## Crystals that contain nitrogen and their density and density of states at the Fermi level

The following table gives the density and density of states at the Fermi level for 10 crystals that contain nitrogen. Every entry is the result of an optB86b-vdW calculation performed with VASP 6.6.1.

```
crystal	structure	density (g/cm³)	DOS at the Fermi level (states/eV per atom)
TaN	WC type	14.955	0.03
TaN	P-62m	14.170	0.09
TaN	wurtzite	12.458	0.22
TaN	NiAs type	15.200	0.28
ZnSnN2	P-6m2	5.854	0.29
HfN	rock salt	13.887	0.31
ZrN	rock salt	7.285	0.34
TiN	rock salt	5.421	0.42
TaN	zinc blende	12.137	0.72
CrN	rock salt	6.300	1.60
```

Looking down the table, I see that the crystals with a higher density of states at the Fermi level mostly show a lower density. A counterexample: TaN (zinc blende) (density of states at the Fermi level 0.72 states/eV per atom, density 12.137 g/cm³) and ZnSnN2 (density of states at the Fermi level 0.29 states/eV per atom, density 5.854 g/cm³). The density of states at the Fermi level of TaN (zinc blende) is higher, yet its density is higher. Going down the group in the series TiN 5.421 g/cm³, ZrN 7.285 g/cm³, HfN 13.887 g/cm³, I find that the density increases at every step.